# Young's modulus and volume per atom across crystals of space group Cm

The Young's modulus and volume per atom of 20 crystals of space group Cm were calculated with PET-OMAD-S in UPET 0.3.1 and are gathered in the table that follows.

| crystal | Young's modulus (GPa) | volume per atom (Å³) |
|---|---|---|
| Ba2Li2Cd3Sn3 | 45.3 | 26.46 |
| Al7As3P4 | 100.8 | 21.45 |
| AlGa2BN4 | 179.8 | 9.69 |
| Al2Ga2SbN3 | 106.1 | 16.23 |
| In4SbAsP2 | 64.9 | 28.17 |
| Cd4TeSe3 | 38.7 | 29.61 |
| Hf2TaVC2 | 212.4 | 13.98 |
| Li2Ga2SeS3 | 44.8 | 20.35 |
| YScIn4N6 | 109.8 | 15.63 |
| Zn2Cd3Se3S2 | 55.2 | 24.29 |
| ScTa2NbRe2 | 172.6 | 17.64 |
| Al4SbAs3 | 86.3 | 24.35 |
| Al2B4Sb2As3P | 141.8 | 17.69 |
| Cd4SeS3 | 44.1 | 25.57 |
| Si10GeSn | 111.8 | 21.21 |
| MgZnO2 | 111.2 | 11.86 |
| TaNbSb2 | 169.0 | 20.72 |
| Al3Ga2SbAs2P2 | 93.1 | 22.82 |
| AlGaPN | 151.3 | 14.96 |
| Al3Ga3SbN5 | 178.1 | 13.23 |

The highest Young's modulus in the set belongs to Hf2TaVC2 (212.4 GPa), and the lowest belongs to Cd4TeSe3 (38.7 GPa). Sorting the table by Young's modulus shows the volume per atom changing in the opposite direction in most cases, if not in all. Compare ScTa2NbRe2 with MgZnO2. The former has the higher Young's modulus, 172.6 GPa against 111.2 GPa, but its volume per atom is larger, 17.64 Å³ against 11.86 Å³.